**Point defects in crystals that contain oxygen compared by gap between filled and empty levels and maximum atomic spin moment**

This memo covers 8 point defects in crystals that contain oxygen. Their gap between filled and empty levels and maximum atomic spin moment come from HLE17 calculations run in VASP and are given in the table that follows. Structural relaxation was done separately, with HSE06, ahead of the calculations reported here.

| crystal | crystal structure | defect | gap between filled and empty levels (eV) | max. spin moment of an atom (μB) |
|---|---|---|---|---|
| SnO2 | Pbcn | Cd-doped, cell of 24 atoms | 0.09 | 0.30 |
| MgAl2O4 | Cmcm | Cd-doped, cell of 70 atoms | 0.40 | 0.35 |
| In2O3 | R-3c | 25% Cu | 0.87 | 0.79 |
| Sc2Si2O7 | C2/m | Mn-doped, cell of 33 atoms | 0.97 | 3.94 |
| MgWO4 | P2/c | P-doped, cell of 24 atoms | 1.04 | 0.80 |
| Si2N2O | Cmc2_1 | Ir-doped, cell of 60 atoms | 1.07 | 0.58 |
| NbInO4 | P2/c | P-doped, cell of 24 atoms | 1.65 | 0.44 |
| SiO2 | I-42d | Br-doped, cell of 24 atoms | 2.05 | 0.22 |

The maximum atomic spin moment spans a range from 0.22 μB for Br-doped SiO2 up to 3.94 μB for Mn-doped Sc2Si2O7. There is no clear connection here between gap between filled and empty levels and maximum atomic spin moment. Averaged over the 3 crystals that contain silicon, the maximum atomic spin moment is 1.58 μB, compared with 0.54 μB for the remaining crystals.